# Density, Fermi velocity, mean nearest-neighbour distance and density of states near the Fermi level across elemental crystals, computed values

Each of the 9 elemental crystals in the table was calculated with PBEsol in GPAW, and the columns give the density, Fermi velocity, mean nearest-neighbour distance and density of states near the Fermi level that came out.

```
crystal  structure  density (g/cm³)  mean Fermi velocity (×10⁵ m/s)  mean nearest-neighbour distance (Å)  DOS within 0.2 eV of the Fermi level (states/eV per atom)
Sc             bcc            3.131                            2.33                                3.140                                                       2.52
Pd             bcc           12.004                            4.90                                2.674                                                       1.25
Pd          I4/mmm           12.014                            4.20                                2.684                                                       1.51
Te            Cmmm            6.818                           16.10                                3.144                                                       0.55
Cu          I4/mmm            9.181                           10.84                                2.466                                                       0.31
Cs             hcp            2.034                            5.11                                5.341                                                       1.27
Rb        I4_1/amd            1.594                            6.50                                4.616                                                       0.88
Rb             fcc            1.638                            7.18                                4.967                                                       0.90
Sb             bcc            7.886                           14.75                                3.217                                                       0.60
```

The largest mean nearest-neighbour distance belongs to Cs (5.341 Å), the smallest mean nearest-neighbour distance to Cu (2.466 Å). There is a tendency in the table: a larger mean nearest-neighbour distance mostly comes with a lower density.

Compare Pd (I4/mmm) with Cu. Although Pd (I4/mmm) has a larger mean nearest-neighbour distance (2.684 Å versus 2.466 Å), its density is higher (12.014 g/cm³ versus 9.181 g/cm³). We see the same kind of deviation for Cs relative to Rb (I4_1/amd). Its mean nearest-neighbour distance is larger (5.341 Å, compared with 4.616 Å for Rb (I4_1/amd)), and still its density is higher, at 2.034 g/cm³ as opposed to 1.594 g/cm³.